### Computed mean nearest-neighbour distance, density and formation energy for crystals of space group P31m

We report here the mean nearest-neighbour distance, density and formation energy of 15 crystals of space group P31m, as calculated at the MACE-MPA-0 level in MACE.

```
crystal,mean nearest-neighbour distance (Å),density (g/cm³),formation energy (eV/atom)
ZrTaN,2.20,10.8,-1.055
Sc3Al3GaB5N12,1.70,3.7,-0.913
Na6Te5O,2.69,3.5,-0.831
Al2GaB3N6,1.65,3.9,-0.787
Na2LiGa3Se3S3,2.60,4.1,-0.773
V5Mn5Si6,2.39,5.8,-0.481
Nb5Mn5Si6,2.48,6.5,-0.436
Ga6Sb3As2P,2.49,5.1,-0.230
ScIn2B3N6,1.70,5.3,-0.220
Al5InSb6,2.70,4.4,-0.157
Al2Ga3SbAs3N3,2.11,5.0,-0.146
HfTi2Si3C6,1.92,4.9,-0.121
Si9Ge2Sn,2.41,3.2,0.041
Cd2BiTe6N,2.62,6.8,0.134
TiW3Si2C6,1.92,8.4,0.170
```

Within this set, the formation energy does not vary with the density in any systematic way.